## Silver-doped crystals that contain oxygen: computed change in volume per atom and maximum gap near the Fermi level

Listed here are the change in volume per atom and maximum gap near the Fermi level of 9 silver-doped crystals that contain oxygen. All values were obtained from PBE calculations run in VASP 6.6.1.

| crystal | crystal structure | defect | change in volume (%) | max. gap near the Fermi level (eV) |
|---|---|---|---|---|
| GeO2 | C2 | Ag-doped, cell of 24 atoms | -5.544 | 1.5 |
| SiO2 | C2 | Ag-doped, cell of 24 atoms | -2.271 | 4.0 |
| LiCdPO4 | C2 | Ag-doped, +1.6% biaxial strain in the (110) plane, cell of 35 atoms | -0.176 | 2.5 |
| HfAl2CdO6 | P-3m1 | Ag-doped, cell of 40 atoms | -0.172 | 0.8 |
| Rb3AuO2 | R-3c | Ag-doped, cell of 24 atoms | -0.074 | 1.8 |
| Mg2Zn5O7 | R3m | Ag-doped, cell of 42 atoms | 1.286 | 0.9 |
| MgZnO2 | P3m1 | Ag-doped, +0.8% biaxial strain in the (0001) plane, cell of 36 atoms | 1.371 | 1.3 |
| HfGeO4 | Cmmm | Ag-doped, cell of 24 atoms | 2.712 | 1.4 |
| ZnCu2O4 | I4_1/amd | Ag-doped, cell of 28 atoms | 2.818 | 0.3 |

- In terms of change in volume per atom, Ag-doped ZnCu2O4 comes out on top with 2.818 %, and Ag-doped GeO2 at the bottom with -5.544 %.
- Where a crystal has a larger maximum gap near the Fermi level than another, its change in volume per atom is in most cases smaller.
- A counterexample is given by Ag-doped HfGeO4 and Ag-doped HfAl2CdO6. Although Ag-doped HfGeO4 has the larger maximum gap near the Fermi level (1.4 eV against 0.8 eV), a larger change in volume per atom is obtained for it (2.712 % against -0.172 %).